Computed band gaps for crystals that contain magnesium

The table collects the calculated band gaps of 7 crystals that contain magnesium, obtained with WC as implemented in FLEUR. Prior to these calculations, the structures were relaxed with r2SCAN. Unlike the other quantities, the mean atomic mass was not calculated but derived from the formula.

| crystal | structure | band gap (eV) | mean atomic mass (u) |
|---|---|---|---|
| Mg3Bi2 | P-3m1 | 0.0 | 98 |
| MgCdSe2 | R-3m | 0.5 | 74 |
| MgCdSe2 | P-3m1 | 0.6 | 74 |
| MgAg | CsCl type | 0.0 | 66 |
| Mg3Sb2 | P-3m1 | 0.2 | 63 |
| Mg3As2 | P-3m1 | 0.9 | 45 |
| MgH2 | rutile | 3.6 | 9 |

Along the series Mg3As2 0.9 eV, Mg3Sb2 0.2 eV, Mg3Bi2 0.0 eV, in which one element is replaced by the next member of its group, the band gap falls at each step. An inverse relation between mean atomic mass and band gap is seen: the crystals with a higher mean atomic mass mostly show a smaller band gap. An exception to this tendency is provided by MgCdSe2 (P-3m1) and Mg3Sb2: MgCdSe2 (P-3m1) has the higher mean atomic mass of the two (74 u against 63 u), yet its band gap (0.6 eV) is larger than that of Mg3Sb2 (0.2 eV).